**Elastic constant C12, c-axis phonon-limited resistivity at 300 K and electron mean free path at 300 K for a set of crystals of space group P4/mmm**

Calculations with r2SCAN in the unnamed plane-wave code give the elastic constant C12, c-axis phonon-limited resistivity at 300 K and electron mean free path at 300 K for each of the 12 crystals of space group P4/mmm in the table.

```
crystal  C12 (GPa)  c-axis phonon-limited resistivity at 300 K (μΩ cm)  electron mean free path at 300 K (nm)
CaCuO2      160.95                                                 260                                  31.04
TiAl2Rh     139.65                                                  32                                   5.70
TiGa         71.15                                                  27                                   7.19
TaAl2Rh     154.46                                                  27                                   7.39
TiAl         63.69                                                  26                                   6.12
HfTiN2      199.93                                                  21                                   2.85
HfTiC2      130.30                                                  17                                  16.45
ZrHfC2      126.95                                                  15                                  23.17
ScTiN2      132.06                                                  15                                   5.57
ZrHfSiB     140.06                                                  12                                  11.08
Al2NiRh     146.56                                                  11                                  19.16
TaAlIr2     149.37                                                   8                                  18.38
```

Of the crystals in the table, HfTiN2 has the highest elastic constant C12 (199.93 GPa) and TiAl has the lowest elastic constant C12 (63.69 GPa). No clear connection between the electron mean free path at 300 K and the elastic constant C12 can be read from this table.